### Crystals that contain thallium: calculated volume per atom, density of states near the Fermi level and degree of spin polarisation near the Fermi level

The following values of volume per atom, density of states near the Fermi level and degree of spin polarisation near the Fermi level were obtained from PBE calculations in VASP 6.6.1 for 6 crystals that contain thallium.

```
crystal       structure  volume per atom (Å³)  DOS within 0.2 eV of the Fermi level (states/eV per atom)  degree of spin polarisation (%)
Cs2MnTlF6         Fm-3m                 20.28                                                      0.381                            100.0
CrTlS2              R3m                 22.05                                                      0.399                             52.4
VTl2CS            P-6m2                 20.52                                                      0.538                             75.2
CrTl2Ni3Se4       P-4m2                 21.66                                                      0.926                             40.3
Nd2Zn3Tl3          Pmmm                 25.00                                                      1.280                             40.6
Nd3Tl        Cu3Au type                 31.04                                                      3.458                             72.6
```

Among these crystals, the volume per atom of Nd3Tl is the largest, at 31.04 Å³. That of Cs2MnTlF6 is the smallest, at 20.28 Å³. The volume per atom broadly follows the density of states near the Fermi level: where the density of states near the Fermi level is higher, the volume per atom is mostly larger too. One exception concerns VTl2CS and CrTlS2. The density of states near the Fermi level is higher for VTl2CS (0.538 states/eV per atom) than for CrTlS2 (0.399 states/eV per atom), while the volume per atom of VTl2CS, at 20.52 Å³, is smaller than that of CrTlS2, at 22.05 Å³.